**Point defects in crystals that contain sulfur: maximum gap near the Fermi level and maximum atomic spin moment**

The following values of maximum gap near the Fermi level and maximum atomic spin moment were obtained by calculation for 12 point defects in crystals that contain sulfur. All calculations used HSE06 as implemented in VASP. Before these calculations, the structures were relaxed with PBE, which is not the method used here.

```
crystal    crystal structure                                                                                              defect  max. gap near the Fermi level (eV)  max. spin moment of an atom (μB)
LiHS                    Pcca                                                           H vacancy (site 2 of 2), cell of 47 atoms                               3.104                               0.5
Ba3SrS4                Pm-3m                                                                   Sr interstitial, cell of 33 atoms                               2.794                               0.1
RbYS2                   R-3m                                                                         S vacancy, cell of 27 atoms                               2.729                               0.0
RbLaS2                  R-3m                         La-on-Rb antisite, −2% biaxial strain in the (0001) plane, cell of 28 atoms                               2.629                               0.3
GaS                        –                                                                 Ga vacancy, sheet, cell of 35 atoms                               2.126                               0.2
Lu2CdS4               spinel                                                                        Lu vacancy, cell of 27 atoms                               1.925                               0.2
MnCd2S3                 P3m1                                                                                            5.56% In                               1.513                               4.5
MoS2                       –                                                                   Ta-doped, sheet, cell of 36 atoms                               1.460                               0.1
GeS                        –                                                                   As-doped, sheet, cell of 32 atoms                               1.220                               0.1
Cr4AlCuS8              F-43m                                                                    C interstitial, cell of 29 atoms                               1.182                               3.1
Ge4Se3S                    –                                                                   As-doped, sheet, cell of 32 atoms                               1.089                               0.1
ZnBeS2                  P3m1  Be-on-S antisite (next to 3 Be and 1 Zn), −3% biaxial strain in the (0001) plane, cell of 36 atoms                               0.925                               0.4
```

The maximum atomic spin moment ranges from 0.0 μB for the S vacancy in RbYS2 to 4.5 μB for MnCd2S3 with 5.56% In. Within this set, the maximum gap near the Fermi level gives no clear indication of the maximum atomic spin moment.